Here we look at 11 point defects in crystals that contain copper. For each one the table gives distance to the site's neighbours, density of states near the Fermi level and change in volume per atom, calculated with PBE using VASP 6.6.1.

| crystal | crystal structure | defect | mean distance to neighbours (Å) | DOS within 0.4 eV of the Fermi level (states/eV per atom) | change in volume (%) |
|---|---|---|---|---|---|
| MgTiCu2 | P4/mmm | 25% Ta | 2.668 | 0.71 | 0.177 |
| CuO | P4_2/mmc | 12.5% N | 1.927 | 0.52 | -0.799 |
| Cu3AsSe4 | I-42m | 8.33% Zn | 2.504 | 0.44 | 1.211 |
| Zr3Cu4Si2 | P-62m | 25% As | 2.534 | 0.43 | 0.593 |
| Cu2SeO | P-4m2 | 25% H, −1.6% biaxial strain in the (001) plane | 1.834 | 0.42 | -0.462 |
| LiIn2Cu3 | P-3m1 | 5.56% Ag | 2.734 | 0.39 | 1.761 |
| CuAu2Sn3 | P-31m | 8.33% Ga | 2.840 | 0.38 | 0.473 |
| CuAu2 | P-3m1 | Fe-doped, cell of 27 atoms | 2.792 | 0.38 | 0.210 |
| Al5Cu3 | Pmm2 | 10% Ga | 2.748 | 0.33 | 0.220 |
| Al3Cu2 | R-3m | 7.14% Au | 2.785 | 0.32 | 1.432 |
| MgCuAs | P4/nmm | Be-doped, cell of 24 atoms | 2.737 | 0.15 | -0.041 |

On the whole, a higher density of states near the Fermi level goes with a smaller distance to the site's neighbours in this table. A few crystals may not follow this. Not every pair fits. Compare MgTiCu2 with 25% Ta (density of states near the Fermi level 0.71 states/eV per atom, distance to the site's neighbours 2.668 Å) with Cu2SeO with 25% H (density of states near the Fermi level 0.42 states/eV per atom, distance to the site's neighbours 1.834 Å). The density of states near the Fermi level is higher for MgTiCu2 with 25% Ta, and yet the distance to the site's neighbours is larger. CuAu2Sn3 with 8.33% Ga and Be-doped MgCuAs also go against the tendency. With 0.38 states/eV per atom, the density of states near the Fermi level of CuAu2Sn3 with 8.33% Ga is higher than the 0.15 states/eV per atom of Be-doped MgCuAs. Its distance to the site's neighbours, however, is larger, at 2.840 Å compared with 2.737 Å. For the distance to the site's neighbours, the two ends of the range are CuAu2Sn3 with 8.33% Ga and Cu2SeO with 25% H. CuAu2Sn3 with 8.33% Ga sits at the top with 2.840 Å, and Cu2SeO with 25% H sits at the bottom with 1.834 Å.